**Crystals that contain nickel and their formation energy, minimum optical phonon frequency, Young's modulus and elastic constant C12**

This table covers 9 crystals that contain nickel. For each, it gives the formation energy, minimum optical phonon frequency, Young's modulus and elastic constant C12. We calculated them with PBEsol in VASP.

```
crystal   structure  formation energy (eV/atom)  min. optical phonon at Γ (cm⁻¹)  Young's modulus (GPa)  C12 (GPa)
Ni3N4         Fd-3m                       0.474                            207.4                  203.8      233.0
NiRu2Si6     I4/mmm                      -0.389                            107.3                  106.9      152.5
In2CoNi      P4/mmm                      -0.026                            113.9                  144.5      120.4
HfNi2Sn     Heusler                      -0.553                            118.0                  149.8      152.4
LuNi2B2C     I4/mmm                      -0.536                            110.8                  212.2      172.1
ZnNiAu2      P4/mmm                      -0.153                             70.9                  141.7      136.9
Ni3Se2          R32                      -0.313                            158.1                  140.2      114.8
Ni2Sn      P6_3/mmc                      -0.214                             52.7                  120.3      192.2
NiAs2          Pa-3                      -0.291                            103.3                  162.6       64.6
```

In this set, the formation energy does not follow the elastic constant C12 in any clear way. The lowest elastic constant C12 belongs to NiAs2 (64.6 GPa). The highest belongs to Ni3N4 (233.0 GPa).